**Point defects in crystals that contain selenium and their density of states near the Fermi level and substitution energy**

The table that follows gathers 9 point defects in crystals that contain selenium together with their density of states near the Fermi level and substitution energy. The values are not measured but calculated, with r2SCAN+D3(BJ) as implemented in VASP 6.6.1.

```
crystal    crystal structure                      defect  DOS within 0.4 eV of the Fermi level (states/eV per atom)  substitution energy (eV)
TaWSeS3                 P3m1  As-doped, cell of 24 atoms                                                      0.497                      1.65
TaSe2                    R3m  Cl-doped, cell of 24 atoms                                                      0.433                     −0.82
TiMoSe2S2               P3m1  Cl-doped, cell of 24 atoms                                                      0.321                     −0.60
Bi3Se4                  R-3m  Sn-doped, cell of 28 atoms                                                      0.317                     −0.58
NbW3Se6S2               P3m1  Te-doped, cell of 36 atoms                                                      0.232                      0.89
PtSe2              CdI2 type  Lu-doped, cell of 27 atoms                                                      0.215                     −2.50
ZrPt2Se6               P-3m1  As-doped, cell of 36 atoms                                                      0.184                      0.57
In3Se4                  R-3m   S-doped, cell of 28 atoms                                                      0.169                     −0.16
Sb8Se3                  R-3m  Te-doped, cell of 33 atoms                                                      0.149                      0.21
```

The density of states near the Fermi level ranges from 0.149 states/eV per atom for Te-doped Sb8Se3 to 0.497 states/eV per atom for As-doped TaWSeS3. I can see no clear relation between density of states near the Fermi level and substitution energy in this table.

Each defect is taken as neutral, and atoms are exchanged with the pure elements when computing its energy.